**Mean nearest-neighbour distance, formation energy and density of crystals that contain chlorine**

This table holds calculated mean nearest-neighbour distance, formation energy and density for 19 crystals that contain chlorine. The method is rev-vdW-DF2, and the program is CP2K. Mean atomic mass comes straight from the formula, not from the calculations.

| crystal | mean nearest-neighbour distance (Å) | formation energy (eV/atom) | mean atomic mass (u) | density (g/cm³) |
|---|---|---|---|---|
| ZrHf2TiCl16 (P1) | 2.354 | -1.986 | 53.2 | 3.4 |
| Cs2Sn2Br5Cl (Pmc2_1) | 3.073 | -1.566 | 93.8 | 4.3 |
| ZrHfCl8 (P-1) | 2.389 | -2.043 | 55.3 | 3.4 |
| ScCl2 (fluorite) | 2.741 | -1.811 | 38.6 | 3.0 |
| SrCaBr2Cl2 (R3m) | 3.008 | -2.491 | 59.7 | 3.4 |
| Rb2AlTlCl6 (P4/mmm) | 2.759 | -1.595 | 61.5 | 3.2 |
| NaInCl4 (R-3m) | 2.671 | -1.361 | 46.6 | 3.2 |
| Ru2BrCl5 (Amm2) | 2.385 | -0.706 | 57.4 | 4.2 |
| Rb2Ge2I3Cl3 (Pmmm) | 2.954 | -1.259 | 80.3 | 3.7 |
| SrCaBrCl3 (R3m) | 2.949 | -2.573 | 52.3 | 3.1 |
| CsRbPdBr5Cl (Imm2) | 2.746 | -1.319 | 84.4 | 4.4 |
| Cs2ScTlCl6 (P4/mmm) | 2.830 | -1.946 | 72.8 | 3.6 |
| Rb2Sn2I3Cl3 (Pmmm) | 3.126 | -1.335 | 89.5 | 3.5 |
| Rb2GaTlCl6 (P4/mmm) | 2.805 | -1.485 | 65.8 | 3.6 |
| NbAlAs2Cl2 (P2/m) | 2.556 | -0.566 | 56.8 | 4.5 |
| CsSnCl3 (Pnma) | 2.918 | -1.657 | 71.6 | 3.6 |
| NbBiCl (P3m1) | 2.731 | -0.477 | 112.4 | 7.7 |
| CsCu2Cl3 (Cmcm) | 2.525 | -1.090 | 61.1 | 3.9 |
| SrCaCl4 (R-3m) | 2.922 | -2.667 | 44.9 | 2.8 |

The density ranges from 2.8 g/cm³ for SrCaCl4 up to 7.7 g/cm³ for NbBiCl. Crystals with a higher density mostly have a higher formation energy too. Cs2ScTlCl6 and NaInCl4 go against this. Cs2ScTlCl6 has the higher density, 3.6 g/cm³ to 3.2 g/cm³, while its formation energy of -1.946 eV/atom is lower than the -1.361 eV/atom of NaInCl4. SrCaBr2Cl2 against ScCl2 is another exception. SrCaBr2Cl2 has the higher density, 3.4 g/cm³ against 3.0 g/cm³, yet its formation energy is lower: -2.491 eV/atom against -1.811 eV/atom.